The table lists the calculated mean nearest-neighbour distance and band gap of 11 sheets that contain platinum. All values were obtained with PBEsol in GPAW 26.7.0.

```
crystal          mean nearest-neighbour distance (Å)  band gap (eV)
PtSnTe4                                        2.719          0.000
Pt2TeSe                                        2.583          0.000
ZrPtSn2Te2Se4S2                                2.556          0.245
TiPtTe3S                                       2.530          0.000
HfPtTe2S2                                      2.514          0.000
Pt2Sn2Se7S                                     2.502          0.765
Pt6TeSe10S                                     2.479          1.224
Pt2Sn2Se3S5                                    2.449          0.786
Hf2Pt2SeS7                                     2.449          1.069
Pt3SnS8                                        2.397          1.269
Pd2Pt2Te3SeS4                                  2.336          1.112
```

Ordering the crystals by band gap shows that the mean nearest-neighbour distance is generally smaller where the band gap is larger. Compared with HfPtTe2S2, ZrPtSn2Te2Se4S2 has a larger band gap (0.245 eV against 0.000 eV) but a mean nearest-neighbour distance that is larger (2.556 Å against 2.514 Å). This pair runs against the tendency. Splitting the table gives 7 crystals that contain tellurium, with a mean band gap of 0.369 eV. The other crystals average 0.972 eV.